Computed band gaps of crystals that contain antimony

For 10 crystals that contain antimony, the table gives the band gaps that SIESTA 5.4.2 yields at the vdW-DF-cx level. The crystal structures stem from an earlier rev-vdW-DF2 relaxation. We derive the mean atomic mass from the formula, not from the calculations.

```
crystal      structure  mean atomic mass (u)  band gap (eV)
Sb4Se3            R-3m                103.42          0.000
GaB3Sb2N2         Pmm2                 46.71          0.000
GeBi2Sb2Te7      P-3m1                135.61          0.272
GeBi2Sb2I2        R-3m                141.13          0.209
ScGe2SbSe5        P3m1                 78.54          0.663
Ge2Sb2Te5        P-3m1                114.09          0.210
B3SbN4              Pm                 26.28          0.000
B8SbN7            Fmm2                 19.14          0.758
SnBiSbSe4          R3m                109.33          0.160
GeBiSbTe4          R3m                130.54          0.267
```

In this table, the band gap and the mean atomic mass show no clear relation.